## Overview of surface energy and mean nearest-neighbour distance in films that contain vanadium

Each row below is one of 9 films that contain vanadium, with its surface energy and mean nearest-neighbour distance as calculated by UPET using PET-OMAD-S.

| crystal | crystal structure | film | surface energy (J/m²) | mean nearest-neighbour distance (Å) |
|---|---|---|---|---|
| VO2(001) | P4_2/mnm | 5.4 Å | 1.23 | 1.79 |
| BiVO4(101) | I4_1/a | 9.3 Å | 0.45 | 1.80 |
| TaVC2(110) | P4/mmm | 10.8 Å | 1.42 | 2.08 |
| VMo3(010) | Cmmm | 8.8 Å | 2.93 | 2.60 |
| VRh8(100) | I4/mmm | 8.0 Å | 2.68 | 2.57 |
| VW2(001) | Fmmm | 6.5 Å | 3.33 | 2.58 |
| ScVSiGe(010) | Pmc2_1 | 5.1 Å | 1.84 | 2.47 |
| TiV4Si3(101) | I4/mcm | 8.5 Å | 2.32 | 2.45 |
| VWN2(100) | Imm2 | 7.0 Å | 2.89 | 2.03 |

There is a general trend in the table for the surface energy to be higher where the mean nearest-neighbour distance is larger. One exception is ScVSiGe(010). Its mean nearest-neighbour distance is larger than that of VWN2(100) (2.47 Å against 2.03 Å), yet its surface energy is lower (1.84 J/m² against 2.89 J/m²).